For 9 crystals of space group I4/m, the minimum direct gaps were calculated with revPBE using GPAW and are given below. The crystal structures were relaxed beforehand with PBE. The mean atomic mass requires no calculation, as the formula determines it.

```
crystal    mean atomic mass (u)  minimum direct gap (eV)
Ca2ScNbO6                  31.4                     3.24
Sr2ScNbO6                  40.9                     3.06
Sr2HfTiO6                  49.8                     2.74
Sr2HfSnO6                  56.8                     3.99
Sr2HfPbO6                  65.7                     2.24
B2Te5                      94.2                     1.21
Ga2Te5                    111.1                     1.11
In2Te5                    123.9                     1.14
Tl2Te5                    149.5                     0.31
```

- In most cases, the mean atomic mass is lower where the minimum direct gap is larger.
- The trend does not hold for Sr2HfSnO6 and Sr2ScNbO6. Although the minimum direct gap of Sr2HfSnO6 is larger (3.99 eV versus 3.06 eV), its mean atomic mass, 56.8 u, is higher than that of Sr2ScNbO6, 40.9 u.
- The minimum direct gap spans from 0.31 eV for Tl2Te5 to 3.99 eV for Sr2HfSnO6.